### Computed density, band gap and mean nearest-neighbour distance across crystals of space group Cmmm

For 9 crystals of space group Cmmm, I calculated density, band gap and mean nearest-neighbour distance with r2SCAN+D3(BJ)-ATM in the unnamed code, and the table collects them. Unlike the other columns, the mean atomic mass follows from the formula alone.

| crystal | density (g/cm³) | band gap (eV) | mean nearest-neighbour distance (Å) | mean atomic mass (u) |
|---|---|---|---|---|
| Si3GeO8 | 4.86 | 4.978 | 1.77 | 23.74 |
| Si3SnO8 | 5.23 | 4.416 | 1.80 | 27.58 |
| ZrTi3O8 | 4.59 | 2.345 | 1.96 | 30.23 |
| TiCl2F2 | 2.29 | 1.524 | 2.05 | 31.35 |
| SrCaTi2O6 | 4.60 | 2.313 | 2.06 | 31.94 |
| TiAl2 | 3.63 | 0.000 | 2.71 | 33.94 |
| SrCaZr2O6 | 5.00 | 3.849 | 2.17 | 40.61 |
| SrCaHf2O6 | 7.27 | 4.279 | 2.16 | 58.07 |
| Pt4SiGe | 15.32 | 0.000 | 2.49 | 146.84 |

Mostly, the crystals with a higher mean atomic mass also show a larger mean nearest-neighbour distance. SrCaHf2O6 goes against this: its mean atomic mass is higher than that of TiAl2 (58.07 u against 33.94 u), yet its mean nearest-neighbour distance is smaller, 2.16 Å against 2.71 Å.

Of all entries, TiAl2 shows the largest mean nearest-neighbour distance, 2.71 Å, and Si3GeO8 the smallest, 1.77 Å. Going down the group in SrCaTi2O6 2.06 Å, SrCaZr2O6 2.17 Å, SrCaHf2O6 2.16 Å, the mean nearest-neighbour distance doesn't change in one direction all the way.